### Surface energy and mean nearest-neighbour distance of films that contain zirconium

Here the surface energy and mean nearest-neighbour distance of 17 films that contain zirconium are shown. Each value was calculated in VASP, with PBEsol as the method.

```
crystal         crystal structure    film  surface energy (J/m²)  mean nearest-neighbour distance (Å)
ZrTiC2(010)                  Pmmn   4.8 Å                  3.119                                1.858
Li2ZrN2(10-11)              P-3m1  10.0 Å                  2.323                                1.984
ZrHf2C3(10-10)              P-3m1   5.7 Å                  4.138                                2.127
Zr5C2N3(100)                 C2/m  10.9 Å                  2.108                                2.187
Zr5HfN6(010)                 C2/m   9.6 Å                  2.782                                2.192
ZrHfN2(110)                P4/mmm   4.5 Å                  1.706                                2.195
ZrN(110)                rock salt  11.3 Å                  2.891                                2.207
ZrCo2Si2(100)              I4/mmm   3.7 Å                  2.655                                2.303
ZrPtSi(110)          half-Heusler   4.3 Å                  2.086                                2.466
Zr2Fe(101)                 I4/mcm   6.3 Å                  2.025                                2.489
BaZrS3(100)                  Pnma   3.5 Å                  0.908                                2.566
ZrSi(010)                    Cmcm   9.9 Å                  2.237                                2.641
ZrSiSe(101)                P4/nmm  13.2 Å                  1.575                                2.648
Zr3Ga2(100)                P4/mbm   3.6 Å                  2.212                                2.770
ZrGeSb(100)                P4/nmm   9.5 Å                  1.517                                2.793
MgZr(11-20)                  R-3m  10.6 Å                  1.457                                2.959
ZrHf(11-20)               WC type   9.5 Å                  1.916                                3.004
```

A larger mean nearest-neighbour distance mostly goes with a lower surface energy in this table, but not in every case. The trend does not hold everywhere. Compared with ZrHfN2(110), ZrSi(010) has a larger mean nearest-neighbour distance (2.641 Å against 2.195 Å), but its surface energy is higher (2.237 J/m² against 1.706 J/m²). A mean surface energy of 3.122 J/m² is found for the 3 crystals that contain carbon, and one of 2.021 J/m² for all the others.